Below: minimum direct gap and effective electron mass for 11 crystals that contain potassium, as calculated with LDA in SIESTA. Geometry: relaxed with PBE prior to the calculations recorded here. The mean atomic mass was added from the formula and did not come from the calculations.

```
crystal,structure,mean atomic mass (u),minimum direct gap (eV),electron mass (mₑ)
KZr2BiO6,C2/m,53,3.062,1.226
KLiTaNbO6,R3,42,2.420,0.830
KBe2BH2O3,R32,13,4.750,0.700
KBe2BCl2O3,R32,21,5.379,0.481
KLiS2,P3m1,28,0.952,0.457
K3TaNb2O9,P4mm,42,2.219,0.399
K2TaAsO6,Fm-3m,43,1.413,0.348
KSn2BiO6,Amm2,58,1.337,0.302
K3Nb2SbO9,P4/mmm,38,1.291,0.290
K4BeAsP,R3m,39,0.856,0.258
KScSn2O6,Amm2,42,1.308,0.197
```

The effective electron mass was largest for KZr2BiO6 (1.226 mₑ) and smallest for KScSn2O6 (0.197 mₑ). The table showed a tendency for the effective electron mass to be larger in crystals whose minimum direct gap was larger.

One case ran the other way: KSn2BiO6, with the larger minimum direct gap (1.337 eV against 0.952 eV for KLiS2), had an effective electron mass of 0.302 mₑ, smaller than the 0.457 mₑ of KLiS2. Another exception was found for KBe2BCl2O3 and KZr2BiO6. KBe2BCl2O3 showed a larger minimum direct gap than KZr2BiO6, 5.379 eV against 3.062 eV, while its effective electron mass was smaller, 0.481 mₑ against 1.226 mₑ.